All values below are calculated results, not measurements: minimum direct gap and ionisation energy of 19 films with (10-10) faces, obtained with HSE06 using VASP. Before these calculations, all crystal structures were relaxed with PBE.

```json
[
  {"crystal": "ZnSe(10-10)", "crystal structure": "wurtzite", "film": "10.5 Å", "minimum direct gap (eV)": 2.7, "ionisation energy (eV)": 6.32},
  {"crystal": "MgO(10-10)", "crystal structure": "P6_3/mmc", "film": "12.2 Å", "minimum direct gap (eV)": 4.5, "ionisation energy (eV)": 6.38},
  {"crystal": "HfSiO4(10-10)", "crystal structure": "P6_3mc", "film": "5.1 Å", "minimum direct gap (eV)": 6.1, "ionisation energy (eV)": 8.77},
  {"crystal": "MgZnSe2(10-10)", "crystal structure": "P6_3mc", "film": "3.6 Å", "minimum direct gap (eV)": 3.5, "ionisation energy (eV)": 6.64},
  {"crystal": "Hg2SeS(10-10)", "crystal structure": "P6_3mc", "film": "7.5 Å", "minimum direct gap (eV)": 1.1, "ionisation energy (eV)": 5.99},
  {"crystal": "CdSe(10-10)", "crystal structure": "–", "film": "8 Å, Se at the surface", "minimum direct gap (eV)": 2.2, "ionisation energy (eV)": 6.28},
  {"crystal": "LiI(10-10)", "crystal structure": "wurtzite", "film": "11.9 Å", "minimum direct gap (eV)": 5.4, "ionisation energy (eV)": 7.30},
  {"crystal": "LiCl(10-10)", "crystal structure": "wurtzite", "film": "6.8 Å", "minimum direct gap (eV)": 7.1, "ionisation energy (eV)": 8.57},
  {"crystal": "AlP(10-10)", "crystal structure": "wurtzite", "film": "16.8 Å", "minimum direct gap (eV)": 2.7, "ionisation energy (eV)": 6.14},
  {"crystal": "CdTe(10-10)", "crystal structure": "wurtzite", "film": "16.2 Å", "minimum direct gap (eV)": 1.8, "ionisation energy (eV)": 5.78},
  {"crystal": "ScAlN2(10-10)", "crystal structure": "R-3m", "film": "3.5 Å", "minimum direct gap (eV)": 2.7, "ionisation energy (eV)": 4.73},
  {"crystal": "Na3ICl2(10-10)", "crystal structure": "P-3m1", "film": "11.0 Å", "minimum direct gap (eV)": 4.1, "ionisation energy (eV)": 6.44},
  {"crystal": "CdPbTe2(10-10)", "crystal structure": "R-3m", "film": "7.8 Å", "minimum direct gap (eV)": 1.4, "ionisation energy (eV)": 5.34},
  {"crystal": "InN(10-10)", "crystal structure": "wurtzite", "film": "9.3 Å", "minimum direct gap (eV)": 1.0, "ionisation energy (eV)": 5.70},
  {"crystal": "Cd2TeSe(10-10)", "crystal structure": "–", "film": "8 Å, Te at the surface", "minimum direct gap (eV)": 1.8, "ionisation energy (eV)": 5.59},
  {"crystal": "InSb(10-10)", "crystal structure": "wurtzite", "film": "4.0 Å", "minimum direct gap (eV)": 1.9, "ionisation energy (eV)": 5.24},
  {"crystal": "Sc2GaN3(10-10)", "crystal structure": "P-3m1", "film": "10.9 Å", "minimum direct gap (eV)": 2.1, "ionisation energy (eV)": 4.90},
  {"crystal": "CuI(10-10)", "crystal structure": "wurtzite", "film": "14.9 Å", "minimum direct gap (eV)": 2.8, "ionisation energy (eV)": 5.66},
  {"crystal": "AlN(10-10)", "crystal structure": "wurtzite", "film": "10.8 Å", "minimum direct gap (eV)": 3.9, "ionisation energy (eV)": 6.46}
]
```

There is a positive tendency between minimum direct gap and ionisation energy. Where the minimum direct gap is larger, the ionisation energy is mostly higher too. ScAlN2(10-10) goes against this: its minimum direct gap is larger than that of Hg2SeS(10-10) (2.7 eV against 1.1 eV), yet its ionisation energy is lower (4.73 eV against 5.99 eV). Sc2GaN3(10-10) and InN(10-10) are another exception: Sc2GaN3(10-10) has the larger minimum direct gap (2.1 eV against 1.0 eV), yet its ionisation energy is lower (4.90 eV against 5.70 eV). Of all entries, HfSiO4(10-10) has the highest ionisation energy, at 8.77 eV. ScAlN2(10-10) has the lowest, at 4.73 eV. The 4 crystals that contain nitrogen have a mean ionisation energy of 5.45 eV, the rest a mean of 6.43 eV.